Using the unnamed code with r2SCAN, I obtained the change in volume per atom, distance to the site's neighbours and maximum atomic spin moment of 8 point defects in crystals that contain sulfur, listed in the table below.

```
crystal     crystal structure                      defect  change in volume (%)  mean distance to neighbours (Å)  max. spin moment of an atom (μB)
GeS2                     Fdd2  Bi-doped, cell of 36 atoms                -3.360                             2.62                              0.23
MgS                 rock salt   P-doped, cell of 54 atoms                 0.384                             2.62                              0.35
Al4SeC2S                  I-4  Sb-doped, cell of 64 atoms                 0.987                             2.58                              0.25
Li2In2SeS3                 C2                     8.33% P                 0.667                             2.57                              0.44
ZnS                  wurtzite                    5.56% Cr                 0.475                             2.39                              3.47
Cu2ZnSnS4               I-42m  Nb-doped, cell of 32 atoms                -0.656                             2.36                              0.66
Cu2AgPS4                I-42m  Mn-doped, cell of 32 atoms                 1.110                             2.34                              3.76
Bi2S3O12                 C2/c   P-doped, cell of 34 atoms                 2.919                             2.11                              0.42
```

Nb-doped Cu2ZnSnS4 and Mn-doped Cu2AgPS4 have nearly the same distance to the site's neighbours (2.36 Å and 2.34 Å), but clearly different maximum atomic spin moments (0.66 μB and 3.76 μB). Crystals with a larger distance to the site's neighbours tend to have a smaller maximum atomic spin moment, although the trend is not without exceptions. This does not hold for ZnS with 5.56% Cr and P-doped Bi2S3O12. Although the distance to the site's neighbours of ZnS with 5.56% Cr is larger (2.39 Å compared with 2.11 Å), its maximum atomic spin moment of 3.47 μB is larger than the 0.42 μB of P-doped Bi2S3O12.